The table below lists the mean nearest-neighbour distance and surface energy of 8 films with (001) faces. All values were calculated with MACE-MPA-0 in MACE 0.3.16.

```json
[
  {"crystal": "CdO(001)", "crystal structure": "rock salt", "film": "11.9 Å", "mean nearest-neighbour distance (Å)": 2.382, "surface energy (J/m²)": 0.5},
  {"crystal": "Y2HfO5(001)", "crystal structure": "Cmcm", "film": "5.4 Å", "mean nearest-neighbour distance (Å)": 2.097, "surface energy (J/m²)": 1.4},
  {"crystal": "TaGaAs(001)", "crystal structure": "C2", "film": "11.3 Å", "mean nearest-neighbour distance (Å)": 2.634, "surface energy (J/m²)": 1.2},
  {"crystal": "CdSnO3(001)", "crystal structure": "Pnma", "film": "11.0 Å", "mean nearest-neighbour distance (Å)": 2.117, "surface energy (J/m²)": 1.1},
  {"crystal": "HfGeO4(001)", "crystal structure": "I4_1/a", "film": "10.5 Å", "mean nearest-neighbour distance (Å)": 1.850, "surface energy (J/m²)": 0.9},
  {"crystal": "LaNiSi2(001)", "crystal structure": "Cmcm", "film": "6.2 Å", "mean nearest-neighbour distance (Å)": 2.499, "surface energy (J/m²)": 1.2},
  {"crystal": "Sc2InN3(001)", "crystal structure": "Immm", "film": "4.8 Å", "mean nearest-neighbour distance (Å)": 2.258, "surface energy (J/m²)": 2.9},
  {"crystal": "Ni(001)", "crystal structure": "fcc", "film": "8.8 Å", "mean nearest-neighbour distance (Å)": 2.472, "surface energy (J/m²)": 3.3}
]
```

Of the crystals listed, Ni(001) has the highest surface energy, at 3.3 J/m², and CdO(001) has the lowest surface energy, at 0.5 J/m². Sorting the table by the mean nearest-neighbour distance leaves the surface energy without any clear pattern. Of the crystals listed, 4 contain oxygen. Their mean surface energy is 1.0 J/m², while that of the others is 2.1 J/m².